Calculated values of the distance to the site's neighbours and gap between filled and empty levels are presented for 10 point defects in crystals that contain tantalum. The calculations were carried out with the unnamed code at the PBEsol level.

| crystal | crystal structure | defect | mean distance to neighbours (Å) | gap between filled and empty levels (eV) |
|---|---|---|---|---|
| K3TaO8 | I-42m | Rb-doped, cell of 24 atoms | 2.7534 | 3.271 |
| Ta2O5 | Pmmn | 10% Si | 2.6286 | 0.000 |
| ScTaPb2O6 | Amm2 | Bi-doped, cell of 30 atoms | 2.2818 | 0.000 |
| TaNbN2 | Cmc2_1 | Mo-doped, cell of 32 atoms | 2.2061 | 0.000 |
| TaNbAl2O8 | Cm | Cd-doped, cell of 36 atoms | 2.1571 | 0.247 |
| TaAlO4 | Pbcn | Nb-doped, cell of 48 atoms | 2.0006 | 3.187 |
| ScTaO4 | P2/c | 25% Ir | 1.9669 | 0.000 |
| Y2TaNbO8 | C2 | N-doped, cell of 24 atoms | 1.9282 | 0.485 |
| CaTa4O11 | P6_322 | V-doped, cell of 32 atoms | 1.9112 | 2.115 |
| LaYTa2O8 | C2 | Mo-doped, cell of 48 atoms | 1.8724 | 0.342 |

Within this set, the gap between filled and empty levels shows no evident dependence on the distance to the site's neighbours. The distance to the site's neighbours is largest for Rb-doped K3TaO8, at 2.7534 Å, and smallest for Mo-doped LaYTa2O8, at 1.8724 Å. Nb-doped TaAlO4 and ScTaO4 with 25% Ir have nearly the same distance to the site's neighbours (2.0006 Å and 1.9669 Å) but clearly different values of the gap between filled and empty levels (3.187 eV and 0.000 eV).